For 8 point defects in crystals that contain silicon, distance to the site's neighbours and change in volume per atom were calculated with PBEsol using the unnamed plane-wave code. The results are listed below.

| crystal | crystal structure | defect | mean distance to neighbours (Å) | change in volume (%) |
|---|---|---|---|---|
| RuSi | P2_13 | Rh-doped, cell of 32 atoms | 2.686 | 0.1 |
| Si3Ge3N8 | P-6 | 8.33% Al | 1.844 | 0.2 |
| Si2Sn | P3m1 | Al-doped, cell of 48 atoms | 2.480 | 0.3 |
| SiGe6Sn | P3m1 | Sb-doped, cell of 32 atoms | 2.634 | 0.4 |
| Si9Ge | R3m | 11.1% As | 2.411 | 0.7 |
| HfTi7Si8 | Pm | 6.25% Al | 2.628 | 0.8 |
| FeSi | CsCl type | As-doped, cell of 32 atoms | 2.392 | 1.5 |
| WSi2 | P6_222 | 16.7% As | 2.656 | 3.4 |

Values of distance to the site's neighbours range from 1.844 Å for Si3Ge3N8 with 8.33% Al to 2.686 Å for Rh-doped RuSi. The data show no consistent pattern between distance to the site's neighbours and change in volume per atom. Rh-doped RuSi (distance to the site's neighbours 2.686 Å, change in volume per atom 0.1 %) and WSi2 with 16.7% As (distance to the site's neighbours 2.656 Å, change in volume per atom 3.4 %) match closely in distance to the site's neighbours but not in change in volume per atom. The 3 entries that contain germanium have an average distance to the site's neighbours of 2.296 Å, compared with 2.568 Å for all other entries.